Computed elastic constant C12, elastic constant C33 and mean nearest-neighbour distance of selected crystals of space group P6_3mc

The table lists the elastic constant C12, elastic constant C33 and mean nearest-neighbour distance of 8 crystals of space group P6_3mc, as calculated at the PET-MAD-S 1.6 level with UPET 0.3.1.

| crystal | C12 (GPa) | C33 (GPa) | mean nearest-neighbour distance (Å) |
|---|---|---|---|
| ScVSbP | 52.30 | 176 | 2.5234 |
| LiAlPI | 37.73 | 44 | 2.4045 |
| MgBeSe2 | 33.01 | 129 | 2.3207 |
| Ti2TaSiC2 | 117.92 | 283 | 2.2308 |
| Ti2MoSiC2 | 107.02 | 290 | 2.1998 |
| HfTiC2 | 235.68 | 272 | 2.0828 |
| Al5AsC3 | 90.16 | 299 | 2.0462 |
| SiSnC2 | 105.29 | 422 | 1.9528 |

Among the crystals listed, the elastic constant C33 is highest for SiSnC2, at 422 GPa, and lowest for LiAlPI, at 44 GPa. Crystals with a larger mean nearest-neighbour distance tend to have a lower elastic constant C33. A departure from this tendency is seen for ScVSbP and LiAlPI. Although the mean nearest-neighbour distance of ScVSbP (2.5234 Å) is larger than that of LiAlPI (2.4045 Å), its elastic constant C33 is higher, at 176 GPa against 44 GPa. The 5 crystals that contain carbon have a mean elastic constant C33 of 313 GPa, while the mean for the others is 116 GPa.